The table below lists the mean nearest-neighbour distance and Fermi velocity of 18 crystals that contain zinc, calculated with PBEsol in VASP. We did not compute the mean atomic mass. It was obtained from the chemical formula.

| crystal | structure | mean nearest-neighbour distance (Å) | mean Fermi velocity (×10⁵ m/s) | mean atomic mass (u) |
|---|---|---|---|---|
| Zn3In | Cu3Au type | 2.8803 | 15.59 | 77.7 |
| ZnAl | WC type | 2.7798 | 14.68 | 46.2 |
| Zn2Au | antifluorite | 2.5947 | 11.44 | 109.2 |
| MgZnPd2 | Heusler | 2.6593 | 7.01 | 75.6 |
| ZnIrP2 | R3m | 2.2696 | 6.14 | 79.9 |
| ZrZn2Al | P4/mmm | 2.8314 | 6.08 | 62.2 |
| ZnAlCo | half-Heusler | 2.4130 | 5.61 | 50.4 |
| ZnAlW2 | P4/mmm | 2.6678 | 5.41 | 115.0 |
| ZnAlRe2 | P4/mmm | 2.6482 | 5.33 | 116.2 |
| ZnCoTe2 | R-3m | 2.6464 | 4.34 | 94.9 |
| ZnPd3 | Cmmm | 2.6883 | 3.87 | 96.2 |
| TiZn | WC type | 2.7030 | 3.61 | 56.6 |
| Sc2ZnAl | P4/mmm | 2.8660 | 3.23 | 45.6 |
| TiZn2Ni | Heusler | 2.5641 | 2.87 | 59.3 |
| Zr2ZnPd | Heusler | 2.8659 | 2.75 | 88.6 |
| CeZn2 | P6/mmm | 2.7983 | 1.84 | 90.3 |
| ZnCoSO | P3m1 | 2.0413 | 1.43 | 43.1 |
| ErZnPb | half-Heusler | 2.8792 | 0.80 | 146.6 |

The Fermi velocity ranged from 0.80 ×10⁵ m/s for ErZnPb to 15.59 ×10⁵ m/s for Zn3In. No clear trend linked the Fermi velocity to the mean nearest-neighbour distance in this set of crystals. With almost equal Fermi velocities (6.14 ×10⁵ m/s and 6.08 ×10⁵ m/s), ZnIrP2 and ZrZn2Al still came out with clearly different mean nearest-neighbour distances, 2.2696 Å and 2.8314 Å.